### Data set of crystals of space group P4/mmm with volume per atom, maximum zone-centre phonon frequency without LO shift and minimum optical phonon frequency

With PBEsol in GPAW, the volume per atom, maximum zone-centre phonon frequency without LO shift and minimum optical phonon frequency were calculated for 9 crystals of space group P4/mmm. The table collects the results.

| crystal | volume per atom (Å³) | max. phonon at Γ, no LO shift (cm⁻¹) | min. optical phonon at Γ (cm⁻¹) |
|---|---|---|---|
| Sr2SbF | 28.7 | 177.55 | 50 |
| Cs2LiBiBr6 | 35.9 | 198.24 | -34 |
| NaAgCl2 | 20.8 | 215.68 | 49 |
| RbAgCl2 | 27.0 | 233.36 | -103 |
| V2CrFe | 11.7 | 361.60 | 158 |
| TiAl2Rh | 14.6 | 387.31 | 145 |
| WMoSi2Ge2 | 14.1 | 419.94 | 136 |
| SrCaSn2O6 | 13.1 | 810.82 | -204 |
| SiTeH2 | 15.4 | 1310.00 | 43 |

- A higher maximum zone-centre phonon frequency without LO shift usually comes with a smaller volume per atom in this table, with some exceptions.
- For SiTeH2 and V2CrFe the tendency is reversed: maximum zone-centre phonon frequency without LO shift 1310.00 cm⁻¹ against 361.60 cm⁻¹, volume per atom 15.4 Å³ against 11.7 Å³, so SiTeH2 has the higher maximum zone-centre phonon frequency without LO shift but the larger volume per atom.
- The largest volume per atom in the table belongs to Cs2LiBiBr6, at 35.9 Å³, and the smallest to V2CrFe, at 11.7 Å³.

Phonon frequencies below zero in this table are imaginary frequencies written with a minus sign. They show that the structure is not stable in this form.